## Summary of band gap, lattice parameter c, density and formation energy for crystals of space group R-3c that contain oxygen

Listed below are 14 crystals of space group R-3c that contain oxygen together with their band gap, lattice parameter c, density and formation energy. Each value comes from a calculation with PBEsol in the unnamed code.

```
crystal    band gap (eV)   c (Å)  density (g/cm³)  formation energy (eV/atom)
LaCoO3             0.000  12.818              7.6                      −2.320
Sr3LiSbO6          3.356  11.177              5.3                      −2.470
Ni2O3              0.000  13.088              6.3                      −0.851
TaAgO3             1.765  13.803              9.4                      −2.018
ScAlO3             3.999  12.432              4.2                      −3.267
Zr3O               0.000  15.446              6.9                      −1.479
YAlO3              5.050  12.598              5.4                      −3.398
LaScO3             4.052  13.735              5.9                      −3.584
TaHO3              2.439  14.262              8.6                      −2.104
LaInO3             2.964  13.944              7.2                      −2.526
Co2O3              0.442  12.838              6.6                      −1.141
LaAlO3             3.940  13.048              6.6                      −3.402
NaBiO3             0.488  13.987              7.0                      −1.147
SeO3               0.812  12.262              5.4                      −0.284
```

In most cases, a larger lattice parameter c goes together with a higher density. Comparing Zr3O with TaAgO3 shows an exception. The lattice parameter c of Zr3O is larger (15.446 Å against 13.803 Å), while its density is lower (6.9 g/cm³ against 9.4 g/cm³).

The largest lattice parameter c in the table belongs to Zr3O (15.446 Å), and the smallest belongs to Sr3LiSbO6 (11.177 Å). Two crystals with nearly equal lattice parameter c are TaAgO3 (13.803 Å) and LaInO3 (13.944 Å). Their density still differs clearly: 9.4 g/cm³ for TaAgO3, 7.2 g/cm³ for LaInO3.